We calculate the Fermi velocity, density of states near the Fermi level and lattice parameter a of 8 crystals of space group Pmmm that contain tungsten with PBEsol, using the unnamed plane-wave code, and collect the results in the table below.

```
crystal  mean Fermi velocity (×10⁵ m/s)  DOS within 0.2 eV of the Fermi level (states/eV per atom)  a (Å)
NbW2Mo                              7.7                                                       0.42   3.17
RhIrWMo                             7.1                                                       0.49   3.86
PtIrWMo                             4.9                                                       0.60   3.84
NiIrW2                              4.0                                                       0.70   2.71
IrRuWMo                             6.1                                                       0.77   3.85
NiPtW2                              3.6                                                       0.80   2.67
NiPdW2                              3.4                                                       0.95   2.66
NiAgW2                              3.7                                                       1.02   2.65
```

The lattice parameter a ranges from 2.65 Å for NiAgW2 up to 3.86 Å for RhIrWMo. As the Fermi velocity rises, the lattice parameter a tends to rise too. NbW2Mo does not fit this tendency: its Fermi velocity is higher than that of IrRuWMo (7.7 ×10⁵ m/s against 6.1 ×10⁵ m/s), yet its lattice parameter a is smaller, 3.17 Å against 3.85 Å. Averaged over the 4 crystals that contain molybdenum, the lattice parameter a comes to 3.68 Å. The other crystals give a mean of 2.67 Å.